Volume per atom and Fermi velocity across a set of crystals that contain silicon

Here we look at 6 crystals that contain silicon. For each one, the volume per atom and Fermi velocity were computed with r2SCAN, using GPAW, and the results are collected in the table.

| crystal | volume per atom (Å³) | mean Fermi velocity (×10⁵ m/s) |
|---|---|---|
| ZrWSiC (R3m) | 14.5 | 3.342 |
| HfSi2 (fluorite) | 20.3 | 5.387 |
| HfNbSiC (R3m) | 14.8 | 3.336 |
| SiSnC2 (Pmm2) | 15.8 | 6.370 |
| GaSi (I-4m2) | 17.0 | 11.732 |
| Ni3Si (Cu3Au type) | 10.4 | 1.581 |

For volume per atom, the table runs from 10.4 Å³ for Ni3Si up to 20.3 Å³ for HfSi2. A crystal with a higher Fermi velocity will, more often than not, also have a larger volume per atom. The trend breaks for ZrWSiC and HfNbSiC: ZrWSiC has a higher Fermi velocity (3.342 ×10⁵ m/s, against 3.336 ×10⁵ m/s for HfNbSiC), but the volume per atom of ZrWSiC is smaller, at 14.5 Å³ against 14.8 Å³.